Crystals that contain sodium compared by densities of states near the Fermi level

For 8 crystals that contain sodium, the densities of states near the Fermi level were calculated in VASP 6.6.1 at the AM05 level and are listed below. Structures used here had been relaxed beforehand with PBEsol. The mean atomic mass is not a calculated result. It follows directly from the formula.

```
crystal            DOS within 0.2 eV of the Fermi level (states/eV per atom)  mean atomic mass (u)
Na2HgCl3 (P-3m1)                                                        0.77                  58.8
NaTiSe2 (R-3m)                                                          0.61                  57.2
NaMgGa2Ge2 (P3m1)                                                       0.27                  55.3
NaTiS2 (R-3m)                                                           0.60                  33.7
Na2NbCuO4 (P-6m2)                                                       0.21                  33.3
Na6SeC (P-6m2)                                                          0.22                  28.6
NaTiO2 (R-3m)                                                           0.48                  25.7
Na6CS (P-6m2)                                                           0.22                  22.8
```

Crystals with a higher mean atomic mass mostly have a higher density of states near the Fermi level as well, though not in every case. Against the tendency, Na2NbCuO4 shows a higher mean atomic mass than NaTiO2 (33.3 u vs. 25.7 u), while its density of states near the Fermi level is lower (0.21 states/eV per atom vs. 0.48 states/eV per atom). The 3 crystals that contain titanium have a mean density of states near the Fermi level of 0.56 states/eV per atom. The others average 0.34 states/eV per atom.